Here we list 19 crystals of space group R-3m together with their Fermi velocity and density of states near the Fermi level. The values are results of WC calculations that we run in GPAW 26.7.0. The crystal structures used here are relaxed beforehand with PBEsol. The mean atomic mass is not a calculated result. It follows from the formula.

```
crystal  mean Fermi velocity (×10⁵ m/s)  DOS within 0.2 eV of the Fermi level (states/eV per atom)  mean atomic mass (u)
ZrHfN2                            8.679                                                       0.31                 74.43
TaWC2                             7.493                                                       0.37                 97.20
HfTaC2                            7.407                                                       0.28                 95.87
ZrTaC2                            7.174                                                       0.29                 74.05
NbWC2                             7.032                                                       0.41                 75.19
Zn2AsI                            6.691                                                       0.25                 83.15
Hg2AsI                            6.011                                                       0.43                150.75
NbMoN2                            5.438                                                       0.65                 54.22
MnZnTe2                           4.926                                                       0.50                 93.88
ZrMoN2                            4.755                                                       0.54                 53.80
Sr2N                              4.645                                                       0.32                 63.08
RuMoN2                            4.637                                                       0.69                 56.26
CaSi2                             4.032                                                       0.29                 32.08
VMoN2                             3.943                                                       0.82                 43.73
CrMoN2                            3.683                                                       0.63                 43.99
CoRh                              3.521                                                       1.57                 80.92
CoNi                              3.466                                                       1.07                 58.81
Ba2N                              2.806                                                       0.67                 96.22
LiNiO2                            1.642                                                       0.59                 24.41
```

The Fermi velocity ranges from 1.642 ×10⁵ m/s for LiNiO2 to 8.679 ×10⁵ m/s for ZrHfN2. In most cases, a higher density of states near the Fermi level goes together with a lower Fermi velocity. Compare Hg2AsI with CaSi2: Hg2AsI has the higher density of states near the Fermi level, 0.43 states/eV per atom against 0.29 states/eV per atom, while its Fermi velocity of 6.011 ×10⁵ m/s is higher than the 4.032 ×10⁵ m/s of CaSi2. A further case is VMoN2, which has a higher density of states near the Fermi level than LiNiO2 (0.82 states/eV per atom and 0.59 states/eV per atom) but a Fermi velocity that is higher than the one for LiNiO2 (3.943 ×10⁵ m/s versus 1.642 ×10⁵ m/s). A mean Fermi velocity of 7.277 ×10⁵ m/s holds for the 4 crystals that contain carbon, against 4.592 ×10⁵ m/s for the remaining ones.